The table lists minimum direct gap, density and volume per atom for 17 crystals that contain aluminium, calculated with r2SCAN in the unnamed plane-wave code. The mean atomic mass is derived from the formula rather than computed.

\begin{tabular}{lrrrr}
\hline
crystal & mean atomic mass (u) & minimum direct gap (eV) & density (g/cm³) & volume per atom (Å³) \\
\hline
AlGaIn2Sb4 (Cm) & 101.7 & 0.4 & 5.273 & 32.0 \\
AlGa4Sb3AsP (Cm) & 77.7 & 0.8 & 5.012 & 25.7 \\
Y4AlGaAs6 (P3m1) & 75.2 & 0.8 & 4.167 & 29.9 \\
Al2In3P5 (Imm2) & 55.3 & 1.9 & 3.913 & 23.5 \\
ZnAlTlO4 (R3m) & 51.5 & 1.4 & 7.285 & 11.7 \\
ZnAlAsS (R3m) & 49.8 & 1.8 & 3.890 & 21.3 \\
Al3In2P5 (Imm2) & 46.5 & 1.6 & 3.441 & 22.5 \\
TaAlO4 (I4\_1/amd) & 45.3 & 4.4 & 7.121 & 10.6 \\
Al3Ga2P5 (C2) & 37.5 & 2.4 & 3.048 & 20.4 \\
Sc4AlInN6 (Pm) & 33.8 & 1.3 & 5.054 & 11.1 \\
MgAlInO4 (R3m) & 32.9 & 3.5 & 4.902 & 11.1 \\
AlGaO3 (Cm) & 28.9 & 4.2 & 4.838 & 9.9 \\
AlBP2 (P-4m2) & 24.9 & 1.0 & 2.606 & 15.9 \\
Al5GaN6 (P31m) & 24.1 & 4.4 & 3.781 & 10.6 \\
ScAlO3 (C2/c) & 24.0 & 4.5 & 4.229 & 9.4 \\
AlGaP2O8 (C2) & 23.9 & 5.7 & 2.781 & 14.3 \\
Mg3Al2N4 (C2/c) & 20.3 & 3.5 & 3.129 & 10.8 \\
\hline
\end{tabular}

Of the crystals listed, AlGaIn2Sb4 has the largest volume per atom (32.0 Å³) and ScAlO3 the smallest volume per atom (9.4 Å³). Where the mean atomic mass is higher, the volume per atom is mostly larger as well.

The trend does not hold for TaAlO4 and AlGaP2O8. With 45.3 u against 23.9 u, the mean atomic mass of TaAlO4 is higher, while its volume per atom, 10.6 Å³ against 14.3 Å³, is smaller. A further deviation concerns ZnAlTlO4 and Al3Ga2P5. Although ZnAlTlO4 has the higher mean atomic mass (51.5 u, compared with 37.5 u for Al3Ga2P5), its volume per atom is smaller, at 11.7 Å³ compared with 20.4 Å³ for Al3Ga2P5. The mean volume per atom is 25.6 Å³ for the 3 crystals that contain arsenic and 15.3 Å³ for the remainder. These results say nothing about whether each crystal can be made, and some of them exist only as calculated structures.